Distance to the site's neighbours, change in volume per atom, maximum gap near the Fermi level and substitution energy for a set of point defects in crystals that contain molybdenum

Below are 10 point defects in crystals that contain molybdenum with their distance to the site's neighbours, change in volume per atom, maximum gap near the Fermi level and substitution energy. I computed every value in VASP at the PBE+D3(BJ) level.

| crystal | crystal structure | defect | mean distance to neighbours (Å) | change in volume (%) | max. gap near the Fermi level (eV) | substitution energy (eV) |
|---|---|---|---|---|---|---|
| WMoSeS3 | P3m1 | Nb-doped, cell of 24 atoms | 2.487 | 0.5 | 0.59 | −0.362 |
| WMoTe2S2 | P-6m2 | Nb-doped, cell of 24 atoms | 2.471 | 0.1 | 0.38 | −1.360 |
| Mo2TeSe3 | P3m1 | Br-doped, −3% biaxial strain in the (0001) plane, cell of 24 atoms | 2.600 | 0.2 | 0.33 | 0.990 |
| WMo3Se2S6 | Cm | Ta-doped, cell of 24 atoms | 2.472 | 0.5 | 0.48 | −0.377 |
| MoS2 | P6_3/mmc | As-doped, +3.6% biaxial strain in the (0001) plane, cell of 24 atoms | 2.542 | −1.2 | 0.21 | 1.713 |
| WMoTeS3 | P3m1 | P-doped, cell of 24 atoms | 2.444 | −0.9 | 0.35 | 1.490 |
| WMoSe2S2 | P-6m2 | Ta-doped, cell of 24 atoms | 2.553 | 0.7 | 0.33 | −0.448 |
| W3MoS8 | Pmm2 | Nb-doped, cell of 24 atoms | 2.435 | 0.3 | 0.60 | −0.672 |
| WMoSe3S | P3m1 | P-doped, −2% biaxial strain in the (0001) plane, cell of 24 atoms | 2.417 | −1.8 | 0.56 | 1.137 |
| WMoS4 | P-6m2 | Nb-doped, +2% biaxial strain in the (0001) plane, cell of 24 atoms | 2.439 | −0.8 | 0.60 | −0.676 |

The distance to the site's neighbours and the maximum gap near the Fermi level tend to run against each other: where the distance to the site's neighbours is larger, the maximum gap near the Fermi level is mostly smaller. Nb-doped WMoSeS3 has a larger distance to the site's neighbours than P-doped WMoTeS3 (2.487 Å against 2.444 Å), yet its maximum gap near the Fermi level is larger (0.59 eV against 0.35 eV). I find the largest distance to the site's neighbours for Br-doped Mo2TeSe3 (2.600 Å) and the smallest distance to the site's neighbours for P-doped WMoSe3S (2.417 Å). With distance to the site's neighbours values of 2.444 Å and 2.439 Å, P-doped WMoTeS3 and Nb-doped WMoS4 are almost alike in this respect. Their maximum gap near the Fermi level values, 0.35 eV and 0.60 eV, are not.